The electron affinity, band gap and ionisation energy of films with (110) faces that contain phosphorus, as calculated

Here are 7 films with (110) faces that contain phosphorus with their electron affinity, band gap and ionisation energy, calculated with HSE06@PBE using GPAW. Relaxation of the structures was done earlier, with r2SCAN.

```
crystal       crystal structure    film  electron affinity (eV)  band gap (eV)  ionisation energy (eV)
CdSnP2(110)               I-42d   8.3 Å                    4.09           1.57                     5.7
GaP(110)            zinc blende  11.5 Å                    3.95           1.80                     5.7
CdGeP2(110)               I-42d   8.1 Å                    4.21           1.60                     5.8
MgGeP2(110)               I-42d   8.2 Å                    4.07           1.77                     5.8
Ga2InP3(110)             Cmc2_1   7.7 Å                    3.44           2.51                     6.0
Al2AsP(110)              Pmn2_1   3.4 Å                    2.75           3.47                     6.2
LuPO4(110)             I4_1/amd   9.6 Å                    2.35           6.48                     8.8
```

Where the ionisation energy is higher, the band gap tends to be larger too. Compare CdGeP2(110) with GaP(110). The ionisation energy of CdGeP2(110) is higher (5.8 eV against 5.7 eV), and still its band gap of 1.60 eV is smaller than that of GaP(110), which is 1.80 eV.